Crystals that contain platinum with their calculated density, bulk modulus and Poisson's ratio

Below are 10 crystals that contain platinum with their density, bulk modulus and Poisson's ratio. The values come from MACE-MPA-0+D3(BJ) calculations run in MACE. The mean atomic mass is not a calculated result. It follows from the chemical formula.

```
crystal                density (g/cm³)  bulk modulus (GPa)  Poisson's ratio  mean atomic mass (u)
ZrPtSn (half-Heusler)             10.5                 149             0.33                 135.0
Hf2PtS6 (C2/m)                     6.7                  43             0.29                  82.7
K2PtI2Br2 (Cmmm)                   4.5                  11             0.23                  98.1
K2PtI4 (P4/mmm)                    4.5                  11             0.24                 111.6
K2PtIBr3 (Amm2)                    4.3                  13             0.27                  91.4
Pt2SnSe3S3 (Cm)                    7.3                  51             0.30                  93.6
ZrPtSe2S2 (Pm)                     6.5                  49             0.31                  84.7
K2PtI3Br (Amm2)                    4.5                  12             0.24                 104.8
PtSn3Se3S5 (Pm)                    5.8                  41             0.26                  79.0
HfPtSe4 (P2/m)                     8.4                  42             0.32                 114.9
```

ZrPtSn has the highest Poisson's ratio in the table, 0.33. The lowest Poisson's ratio belongs to K2PtI2Br2, at 0.23. In most pairs of crystals, the one with the higher bulk modulus also has the higher Poisson's ratio. Pt2SnSe3S3 and HfPtSe4 go against this. Although Pt2SnSe3S3 has the higher bulk modulus of the two (51 GPa and 42 GPa), its Poisson's ratio of 0.30 is lower than the 0.32 of HfPtSe4.